The following table covers 15 crystals of space group Cmmm and gives their density of states near the Fermi level and Fermi velocity as calculated with PBEsol in GPAW 26.7.0. The structures are relaxed with PBE first and then used as they are. The mean atomic mass column reflects the formula of each crystal, not a computed value.

```
crystal,DOS within 0.2 eV of the Fermi level (states/eV per atom),mean Fermi velocity (×10⁵ m/s),mean atomic mass (u)
Ta2AlGa,0.408,5.51,114.7
WMo,0.543,7.51,139.9
WMo3,0.579,7.35,117.9
NbMo,0.641,7.48,94.4
NbW,0.676,7.00,138.4
Fe3Co,0.846,3.51,56.6
Ta3W,1.077,4.86,181.7
HfW,1.188,4.98,181.2
CoNiPt2,1.309,2.92,126.9
TiW,1.400,4.02,115.9
Ta3Nb,1.435,4.48,158.9
CoNiPd2,1.455,2.45,82.6
Ta3V,1.472,3.75,148.4
HfTa,1.690,4.03,179.7
TiNb,1.721,3.57,70.4
```

The density of states near the Fermi level and the Fermi velocity mostly move in opposite directions across the table. Ta3Nb and Fe3Co go the other way. Ta3Nb has the higher density of states near the Fermi level, 1.435 states/eV per atom against 0.846 states/eV per atom, and still its Fermi velocity is higher, 4.48 ×10⁵ m/s against 3.51 ×10⁵ m/s. The tendency also fails for HfTa relative to CoNiPt2. The density of states near the Fermi level of HfTa is higher, at 1.690 states/eV per atom against 1.309 states/eV per atom, but its Fermi velocity is higher, at 4.03 ×10⁵ m/s against 2.92 ×10⁵ m/s.